# Minimum direct gaps of crystals that contain titanium from calculation

For 7 crystals that contain titanium, the minimum direct gaps listed here were calculated with HSE06+D3(BJ), using the unnamed code. Before these calculations, the structures were relaxed with another method, r2SCAN. Mean atomic masses are taken from the formula rather than from the calculations.

| crystal | mean atomic mass (u) | minimum direct gap (eV) |
|---|---|---|
| KScTi2O6 (Amm2) | 27.58 | 4.655 |
| CaTiO3 (P4mm) | 27.19 | 4.483 |
| SrTiO3 (P4mm) | 36.70 | 3.805 |
| Ba2HfTiO6 (P4/mmm) | 59.70 | 3.413 |
| Ba2ZrTiO6 (P4/mmm) | 50.97 | 3.843 |
| Mg4HfTiO8 (C2/m) | 32.25 | 4.701 |
| MgTiO3 (P4mm) | 24.03 | 5.028 |

At the top of the range in minimum direct gap stands MgTiO3 with 5.028 eV, while Ba2HfTiO6, with 3.413 eV, sits at the bottom. Where the mean atomic mass is higher, the minimum direct gap is usually smaller. For Mg4HfTiO8, the mean atomic mass of 32.25 u exceeds the 27.19 u of CaTiO3, yet its minimum direct gap is larger, 4.701 eV against 4.483 eV, contrary to the trend. In the series MgTiO3 5.028 eV, CaTiO3 4.483 eV, SrTiO3 3.805 eV, the minimum direct gap decreases steadily from one member to the next.

Calculations of this kind do not show whether all of these crystals can be made, and some of them exist only on paper.